For each of 13 films with (11-20) faces, the table gives the band gap, electron affinity and ionisation energy as calculated with PBE+D3(BJ) in CP2K. Structures come from an earlier relaxation with PBE.

| crystal | crystal structure | film | band gap (eV) | electron affinity (eV) | ionisation energy (eV) |
|---|---|---|---|---|---|
| LiAlS2(11-20) | R3m | 7.6 Å | 2.57 | 3.666 | 6.23 |
| ZnCd2S3(11-20) | P3m1 | 4.1 Å | 2.31 | 3.774 | 6.09 |
| In4CdAs4S(11-20) | R3m | 4.3 Å | 1.57 | 3.661 | 5.23 |
| AlInAsP(11-20) | R3m | 10.3 Å | 0.93 | 4.247 | 5.18 |
| CuInS2(11-20) | P3m1 | 3.9 Å | 1.08 | 4.100 | 5.18 |
| GaAlAs2(11-20) | R3m | 8.1 Å | 1.12 | 4.037 | 5.15 |
| Al3In2Sb4As(11-20) | R3m | 4.4 Å | 1.39 | 3.712 | 5.10 |
| Al3Ga2SbAs4(11-20) | R3m | 6.2 Å | 0.28 | 4.741 | 5.02 |
| In2BAs3(11-20) | P3m1 | 8.1 Å | 0.62 | 4.111 | 4.73 |
| GaInSbAs(11-20) | R3m | 6.6 Å | 0.23 | 4.481 | 4.71 |
| In2TeC(11-20) | R3m | 6.0 Å | 0.28 | 4.350 | 4.63 |
| GaIn4Sb5(11-20) | R3m | 7.0 Å | 0.30 | 4.304 | 4.60 |
| Sr2NF(11-20) | R-3m | 3.8 Å | 0.57 | 1.409 | 1.98 |

Values of electron affinity range from 1.409 eV for Sr2NF(11-20) to 4.741 eV for Al3Ga2SbAs4(11-20). Where the band gap is larger, the electron affinity is mostly smaller. Compare ZnCd2S3(11-20) with Sr2NF(11-20): the band gap is 2.31 eV against 0.57 eV, so larger for ZnCd2S3(11-20), while the electron affinity of ZnCd2S3(11-20) is larger, 3.774 eV against 1.409 eV.